### On the lattice parameter b and density of crystals of space group Pm

In this table you will find 7 crystals of space group Pm. I computed their lattice parameter b and density with LDA, running SIESTA.

\begin{tabular}{lrr}
\hline
crystal & b (Å) & density (g/cm³) \\
\hline
Si3Ge3Sb8 & 4.3304 & 4.755 \\
ZnCd3Se4 & 4.1842 & 5.720 \\
GeSnTeSe & 4.1321 & 6.254 \\
Sb2TeSeS & 4.0761 & 5.952 \\
AlGa2BAs4 & 3.8161 & 4.941 \\
HfSnTe2Se2 & 3.7910 & 7.087 \\
ZrHfTeSe3 & 3.7259 & 7.055 \\
\hline
\end{tabular}

The density ranges from 4.755 g/cm³ for Si3Ge3Sb8 up to 7.087 g/cm³ for HfSnTe2Se2. If I compare two crystals from the table, the one with the higher density more often than not has the smaller lattice parameter b. Compare GeSnTeSe and AlGa2BAs4. The density is 6.254 g/cm³ for GeSnTeSe and 4.941 g/cm³ for AlGa2BAs4, the lattice parameter b 4.1321 Å and 3.8161 Å. Here the crystal with the higher density has the larger lattice parameter b, contrary to the trend. Of the crystals in the table, 4 contain tellurium. Their mean density is 6.587 g/cm³, against 5.139 g/cm³ for the remaining ones.